## Point defects in crystals that contain ruthenium: defect formation energy and maximum shift of a host atom

The table lists defect formation energy and maximum shift of a host atom for 13 point defects in crystals that contain ruthenium. All values were calculated at the PBE level with the unnamed code.

| crystal | crystal structure | defect | defect formation energy (eV) | max. shift of a host atom (Å) |
|---|---|---|---|---|
| FeRuBi2O6 | R3 | Li interstitial, cell of 31 atoms | −0.59 | 0.66 |
| Al8CoCuRu2 | P4/mmm | N interstitial, cell of 25 atoms | −0.40 | 0.24 |
| MnRu3O8 | C2/m | H interstitial, cell of 25 atoms | −0.30 | 0.27 |
| K2RuMoO6 | P4/mmm | H interstitial, cell of 31 atoms | −0.09 | 0.14 |
| Ru6WMo | Amm2 | Ru-on-W antisite, −4.5% biaxial strain in the (11-20) plane, cell of 32 atoms | −0.08 | 0.03 |
| Al2RuB6 | R-3m | B vacancy, cell of 35 atoms | −0.02 | 0.63 |
| RhRu3 | P-6m2 | Rh-on-Ru antisite (next to 12 Ru), cell of 36 atoms | 0.18 | 0.01 |
| TiNbAl2Ru4 | R-3m | C interstitial, cell of 33 atoms | 1.28 | 0.41 |
| Sr3VRuO7 | I4mm | H interstitial, cell of 25 atoms | 1.50 | 0.30 |
| Pt3Ru5 | Pmm2 | Ru vacancy (site 4 of 5), cell of 31 atoms | 1.67 | 0.08 |
| Ba3LiRu2O9 | P6_3/mmc | O vacancy (6-fold site), cell of 29 atoms | 2.23 | 0.31 |
| Ru2SiGe | P2_1 | C interstitial, cell of 33 atoms | 3.43 | 0.43 |
| TaRuSb | half-Heusler | Sb-on-Ru antisite, cell of 24 atoms | 7.43 | 0.20 |

The maximum shift of a host atom ranges from 0.01 Å for the Rh-on-Ru antisite in RhRu3 to 0.66 Å for the Li interstitial in FeRuBi2O6. We see no clear pattern between defect formation energy and maximum shift of a host atom in this set. The 3 crystals that contain aluminium have a mean maximum shift of a host atom of 0.43 Å. The others average 0.24 Å.

All defects here carry no charge. The energies assume atoms are exchanged with the pure elements.